Here are the calculated change in volume per atom, distance to the site's neighbours and maximum gap near the Fermi level for 9 point defects in crystals that contain aluminium, obtained with PBEsol in VASP 6.6.1.

| crystal | crystal structure | defect | change in volume (%) | mean distance to neighbours (Å) | max. gap near the Fermi level (eV) |
|---|---|---|---|---|---|
| MgZnAl4O8 | F-43m | F-doped, cell of 28 atoms | 3.1 | 2.096 | 3.962 |
| AlGaO3 | R3 | Zn-doped, cell of 40 atoms | 0.0 | 2.160 | 3.572 |
| AlN | zinc blende | Mg-doped, cell of 32 atoms | 1.5 | 2.039 | 3.182 |
| ScAl3O6 | P-3m1 | 8.33% Sn | 2.9 | 2.238 | 2.394 |
| Al4SnO8 | C2/m | 25% Pb | 13.6 | 2.354 | 2.155 |
| AlGaIn2N4 | I-4 | Ti-doped, cell of 32 atoms | -0.8 | 1.968 | 1.250 |
| AlGaAsP | Fmm2 | 25% Ni | -3.0 | 2.244 | 0.634 |
| AlGa5As4P2 | Pm | 12.5% Ge | 0.1 | 2.418 | 0.615 |
| AlGaInAs3 | P3m1 | Se-doped, cell of 24 atoms | 1.3 | 2.657 | 0.213 |

As a tendency, a larger maximum gap near the Fermi level goes with a smaller distance to the site's neighbours. Not every pair follows the tendency. Zn-doped AlGaO3 has a larger maximum gap near the Fermi level than Ti-doped AlGaIn2N4 (3.572 eV against 1.250 eV), yet its distance to the site's neighbours of 2.160 Å is larger than the 1.968 Å of Ti-doped AlGaIn2N4.